### Calculated elastic constant C13, shear modulus and lattice parameter a for crystals of space group I-4m2

Below are elastic constant C13, shear modulus and lattice parameter a for 9 crystals of space group I-4m2. The values come from GFN1-xTB calculations run in tblite 0.8.0. Some of these crystals exist only on paper. Calculations like these cannot tell which of them can be made.

| crystal | C13 (GPa) | shear modulus (GPa) | a (Å) |
|---|---|---|---|
| Ga5SbAs4 | 43.22 | 27 | 4.1363 |
| AlGa4As3P2 | 46.26 | 33 | 4.0200 |
| AlGa4As4N | 48.01 | 30 | 3.9400 |
| Ga2InAs2P | 50.20 | 27 | 4.0804 |
| Al2GaAsP2 | 52.91 | 35 | 3.9583 |
| Be4CdTe5 | 54.57 | 41 | 4.0077 |
| Si4PbC5 | 126.34 | 116 | 3.2399 |
| Si4SnC5 | 134.32 | 120 | 3.1934 |
| Si4GeC5 | 135.98 | 132 | 3.1885 |

Sorting by elastic constant C13 brings out a trend. A higher elastic constant C13 generally means a higher shear modulus. Ga2InAs2P and AlGa4As3P2 go against this. Ga2InAs2P has the higher elastic constant C13 (50.20 GPa against 46.26 GPa), yet its shear modulus is lower: 27 GPa against 33 GPa. Averaged over the 3 crystals that contain silicon, the elastic constant C13 comes to 132.21 GPa. Over the others it comes to 49.20 GPa. 135.98 GPa for Si4GeC5 is the highest elastic constant C13 listed. The lowest is 43.22 GPa, for Ga5SbAs4.